Crystals that contain carbon compared by band gap and effective hole mass

The table lists band gap and effective hole mass for 6 crystals that contain carbon, calculated with TPSS in Quantum ESPRESSO. Structures were relaxed beforehand with PBEsol. The mean atomic mass is not a calculated result but follows from the formula.

```
crystal,structure,mean atomic mass (u),band gap (eV),hole mass (mₑ)
Li2CN2,I4/mmm,10.8,4.228,1.1
Li2P2C,I4/mmm,17.6,1.011,0.3
SiC,zinc blende,20.0,1.481,0.5
ZrSiC2,P6_3mc,35.8,0.830,0.7
ZrSiC2,Cm,35.8,0.438,0.5
HfSiC2,Cm,57.6,0.800,1.1
```

In this table, a larger band gap usually comes with a lower mean atomic mass. Not every pair fits. Although the band gap of SiC is larger than that of Li2P2C (1.481 eV, 1.011 eV), its mean atomic mass, 20.0 u, is higher than the 17.6 u of Li2P2C. The largest band gap belongs to Li2CN2, at 4.228 eV, and the smallest band gap to ZrSiC2 (Cm), at 0.438 eV.